Band gaps for crystals that contain gallium

Calculations with r2SCAN in VASP supplied the band gaps shown here for 21 crystals that contain gallium. All crystal structures had been relaxed with PBEsol before these calculations. Mean atomic mass is not a calculated result but follows from the chemical formula.

```
crystal	structure	mean atomic mass (u)	band gap (eV)
MgZnAl3GaO8	R3m	26	4.649
ScGaO3	R3c	33	4.604
LiGaS2	R3m	35	1.127
AlGa2InO6	R3	38	3.364
Y2ScAlGa4N8	C2/m	40	1.816
Al2Ga2AsPN2	P1	41	0.000
YGa2N3	Cm	45	1.588
Al3Ga2In2P7	I-4m2	48	1.879
Sr2TaGaO6	P4/mbm	52	2.076
Al2GaAs3	P3m1	58	1.577
Ga5As4P	R3m	68	1.150
Al2Ga5SbAs6	R3m	70	0.178
Cr2GaCuSe6	R3	71	0.000
AlGa3Si4Pb4H4	P3m1	74	0.000
GaSbSe3	Cc	86	1.080
GaIn3As4	P-43m	89	0.237
GaSb	wurtzite	96	0.412
GaSbTe2Se	C2	105	0.000
GaInSb2	F-43m	107	0.000
Al2Ga2CdHgTe8	C2	109	1.530
Lu6AlGaC2	P4/mmm	117	0.000
```

Mean atomic mass and band gap tend to move in opposite directions here: where the mean atomic mass is higher, the band gap is usually smaller. For Al2Ga2CdHgTe8 (mean atomic mass 109 u, band gap 1.530 eV) and Al2Ga2AsPN2 (mean atomic mass 41 u, band gap 0.000 eV), the tendency fails: the higher mean atomic mass belongs to Al2Ga2CdHgTe8, yet its band gap is larger. Averaged over the 4 crystals that contain oxygen, the band gap is 3.673 eV. For the rest, it is 0.740 eV.